For 15 crystals of space group P6_3mc that contain sulfur I have put together the band gap, density and lattice parameter a below. None of these numbers are measured. They come from rev-vdW-DF2 calculations run in CP2K 2026.2. The mean atomic mass column did not need any calculation, since it comes straight from the chemical formula.

| crystal | band gap (eV) | density (g/cm³) | a (Å) | mean atomic mass (u) |
|---|---|---|---|---|
| TiS2 | 0.00 | 3.21 | 3.394 | 37 |
| ZrS2 | 0.86 | 3.78 | 3.666 | 52 |
| TiSeS | 0.00 | 4.23 | 3.416 | 53 |
| ZrSeS | 0.00 | 4.68 | 3.634 | 67 |
| NbSeS | 0.00 | 5.48 | 3.406 | 68 |
| MoSeS | 0.79 | 5.89 | 3.252 | 69 |
| CdS | 0.88 | 4.58 | 4.199 | 72 |
| SnSeS | 0.00 | 5.25 | 3.818 | 77 |
| HfS2 | 1.08 | 6.04 | 3.619 | 81 |
| WS2 | 0.00 | 7.69 | 3.199 | 83 |
| PtS2 | 0.80 | 7.41 | 3.566 | 86 |
| TaSeS | 0.00 | 7.69 | 3.387 | 97 |
| WSeS | 0.91 | 8.40 | 3.242 | 98 |
| ReSeS | 0.00 | 8.78 | 3.167 | 99 |
| WTeS | 0.51 | 8.78 | 3.371 | 114 |

The mean atomic mass and the density mostly move together in this table, with a higher mean atomic mass usually meaning a higher density. Compare CdS with NbSeS: the mean atomic mass is 72 u for CdS and 68 u for NbSeS, so CdS has the higher mean atomic mass. Even so, its density of 4.58 g/cm³ is lower than the 5.48 g/cm³ of NbSeS. It may look odd that CdS is less dense than NbSeS when its atoms are heavier. The explanation is that they take up more room, 26.2 Å³ per atom against 20.6 Å³. Density is mean atomic mass over volume per atom, so the extra volume more than makes up for the extra mass.